# Distance to the site's neighbours and change in volume per atom of point defects in crystals that contain silicon

The table lists the distance to the site's neighbours and change in volume per atom of 8 point defects in crystals that contain silicon, calculated with GFN1-xTB in tblite 0.8.0.

```
crystal,crystal structure,defect,mean distance to neighbours (Å),change in volume (%)
SiGe4Sn3,P-43m,25% P,2.5269,-10.924
Si7Ge9,P3m1,"P-doped, cell of 48 atoms",2.4831,-0.260
Si3Ge5,Cm,8.33% P,2.5107,-0.174
SiGe6,C2/m,16.7% Ga,2.5425,0.491
SiGe3,P6_3mc,"4.17% Al, −1.6% biaxial strain in the (0001) plane",2.4519,0.777
Si4Sn,C2/m,25% Bi,2.7049,1.000
SiGe11,Cm,"Sb-doped, cell of 24 atoms",2.6740,1.068
Si3N4,I-43d,"Se-doped, cell of 28 atoms",2.2776,5.271
```

At the top of the range of distance to the site's neighbours is Si4Sn with 25% Bi with 2.7049 Å. At the bottom is Se-doped Si3N4 with 2.2776 Å. Comparing the change in volume per atom with the distance to the site's neighbours does not reveal any clear pattern here.